# Table of calculated formation energy and band gap: crystals of space group Amm2

Using GPAW with PW91, we calculated the formation energy and band gap of 12 crystals of space group Amm2. The table summarizes the values.

```json
[
  {"crystal": "HfTiPb2O6", "formation energy (eV/atom)": -2.440, "band gap (eV)": 2.805},
  {"crystal": "HfTiSn2O6", "formation energy (eV/atom)": -2.401, "band gap (eV)": 2.098},
  {"crystal": "HfTiGe2O6", "formation energy (eV/atom)": -2.311, "band gap (eV)": 2.572},
  {"crystal": "Zn3CdO4", "formation energy (eV/atom)": -1.314, "band gap (eV)": 0.369},
  {"crystal": "Zn3CdSe4", "formation energy (eV/atom)": -0.651, "band gap (eV)": 0.949},
  {"crystal": "Al4As3P", "formation energy (eV/atom)": -0.560, "band gap (eV)": 1.353},
  {"crystal": "Al3InAs3P", "formation energy (eV/atom)": -0.473, "band gap (eV)": 1.357},
  {"crystal": "Al2In2As3P", "formation energy (eV/atom)": -0.391, "band gap (eV)": 0.677},
  {"crystal": "AlIn3As3P", "formation energy (eV/atom)": -0.317, "band gap (eV)": 0.196},
  {"crystal": "In4As3P", "formation energy (eV/atom)": -0.252, "band gap (eV)": 0.000},
  {"crystal": "GaIn3SbAs3", "formation energy (eV/atom)": -0.192, "band gap (eV)": 0.000},
  {"crystal": "GaIn3BiAs3", "formation energy (eV/atom)": -0.135, "band gap (eV)": 0.000}
]
```

The series HfTiGe2O6 2.572 eV, HfTiSn2O6 2.098 eV, HfTiPb2O6 2.805 eV replaces one element by the next one down its group. The band gap does not change in a single direction along it. In most cases, a higher formation energy goes together with a smaller band gap. One exception: Al3InAs3P has a higher formation energy than Zn3CdO4 (-0.473 eV/atom against -1.314 eV/atom), while the band gap of Al3InAs3P is larger (1.357 eV against 0.369 eV). Of the crystals in the table, 3 contain titanium. Their mean band gap is 2.492 eV, while the remaining crystals average 0.545 eV. Band gaps calculated with PW91 are usually smaller than measured ones.